For each of 6 point defects in crystals that contain germanium, the substitution energy and maximum gap near the Fermi level were calculated with rev-vdW-DF2 using Quantum ESPRESSO 7.5 and are given in the table below.

```
crystal    crystal structure                      defect  substitution energy (eV)  max. gap near the Fermi level (eV)
Ge2Sb2Te5              P-3m1  Cu-doped, cell of 36 atoms                       0.6                                 0.4
GeSb2Te4                 R3m  Se-doped, cell of 28 atoms                      -0.1                                 0.2
GeSnTeS                  R3m  Bi-doped, cell of 28 atoms                       0.5                                 0.3
ScGeSbTe4                R3m  Li-doped, cell of 28 atoms                      -0.8                                 0.3
Ge4SnTe4S                R3m  Sb-doped, cell of 30 atoms                       0.8                                 0.6
GeSb2S4                  R3m  Pb-doped, cell of 28 atoms                      -0.5                                 0.2
```

Crystals with a higher substitution energy mostly have a larger maximum gap near the Fermi level as well. Compare Se-doped GeSb2Te4 and Li-doped ScGeSbTe4. The substitution energy is -0.1 eV for Se-doped GeSb2Te4 and -0.8 eV for Li-doped ScGeSbTe4, and the maximum gap near the Fermi level is 0.2 eV for Se-doped GeSb2Te4 and 0.3 eV for Li-doped ScGeSbTe4. The crystal with the higher substitution energy thus has the smaller maximum gap near the Fermi level, against the tendency. The substitution energy is highest for Sb-doped Ge4SnTe4S, at 0.8 eV, and lowest for Li-doped ScGeSbTe4, at -0.8 eV.

Defect energies are for neutral defects, with atoms exchanged with the pure elements.